For 6 crystals of space group Pmc2_1, the table gives the mean nearest-neighbour distance and Young's modulus as calculated with PBE. The calculations were run in GPAW. The mean atomic mass needs no calculation of this kind, since it follows from the formula of each crystal.

```
crystal	mean atomic mass (u)	mean nearest-neighbour distance (Å)	Young's modulus (GPa)
SiGe	50.4	2.4042	132
CdZnS2	60.5	2.4086	63
MgZnSe2	61.9	2.5103	52
Cu2ICl	72.4	2.4387	34
Cu2IBr	83.5	2.5385	35
ZnCdTe2	108.2	2.7174	45
```

The mean nearest-neighbour distance ranges from 2.4042 Å for SiGe to 2.7174 Å for ZnCdTe2. Crystals with a higher mean atomic mass mostly have a larger mean nearest-neighbour distance as well. Compare Cu2ICl and MgZnSe2: the mean atomic mass is higher for Cu2ICl (72.4 u, against 61.9 u), but the mean nearest-neighbour distance is smaller (2.4387 Å, against 2.5103 Å).